This entry records static permittivity and birefringence for 9 crystals that contain zinc. None of the values are measured: each comes from an r2SCAN+D4 calculation in the unnamed code.

```
crystal       structure  static relative permittivity  birefringence, extraordinary less ordinary index
MgZnF4           I4_1md                          6.23                                             0.021
MgZnGaAgS4          I-4                          7.93                                            -0.033
ZnS            wurtzite                          8.28                                             0.024
ZnS         zinc blende                          8.40                                             0.000
Zn3CdS4           P-43m                          8.65                                             0.000
Zn4SeS3           P-43m                          8.66                                             0.000
ZnCd3S4           P-43m                          8.91                                             0.000
MgZnIn4O8         F-43m                          9.60                                             0.000
ZnO2               Pa-3                          9.71                                             0.000
```

In this table there is no clear relation between static permittivity and birefringence. For static permittivity, the extremes are ZnO2 at 9.71 and MgZnF4 at 6.23, the former being the highest and the latter the lowest in the set. Nearly matching static permittivity values, 8.28 for ZnS (wurtzite) and 8.40 for ZnS (zinc blende), sit alongside a clear difference in birefringence, 0.024 against 0.000.